### Elastic constant C13, elastic constant C33, longitudinal speed of sound and density of crystals of four elements

Calculations with PET-OMat-S in UPET 0.3.1 gave the elastic constant C13, elastic constant C33, longitudinal speed of sound and density of 8 crystals of four elements shown in the table.

```
crystal,structure,C13 (GPa),C33 (GPa),longitudinal speed of sound (km/s),density (g/cm³)
Mg2ZnCdS4,P3m1,39,97,5.1,3.2
Cs2ZrPCl,P-6m2,6,43,3.1,3.5
ZrSi3Ge2N8,R-3m,90,407,9.1,5.1
Zr3Co3SiGe2,P-62m,125,252,5.9,7.5
Cr4MoAs4C,P3m1,141,296,6.2,7.7
FeCoSiGe,P4mm,142,224,5.3,7.8
MnFe3Ni2Pd2,P4mm,86,183,4.8,9.0
HfMo2CN2,P3m1,216,381,6.1,10.5
```

The data show a general tendency for longitudinal speed of sound to increase as elastic constant C33 increases. One exception: elastic constant C33 is 183 GPa for MnFe3Ni2Pd2 and 97 GPa for Mg2ZnCdS4, while longitudinal speed of sound is 4.8 km/s for MnFe3Ni2Pd2 and 5.1 km/s for Mg2ZnCdS4, so the longitudinal speed of sound of MnFe3Ni2Pd2 is lower despite its higher elastic constant C33.

Crystals that contain germanium (3 entries) have a mean longitudinal speed of sound of 6.8 km/s, the others one of 5.1 km/s. Longitudinal speed of sound: maximum 9.1 km/s for ZrSi3Ge2N8, minimum 3.1 km/s for Cs2ZrPCl. Not all of these crystals are necessarily makeable. The calculations do not address this, and some crystals exist only on paper.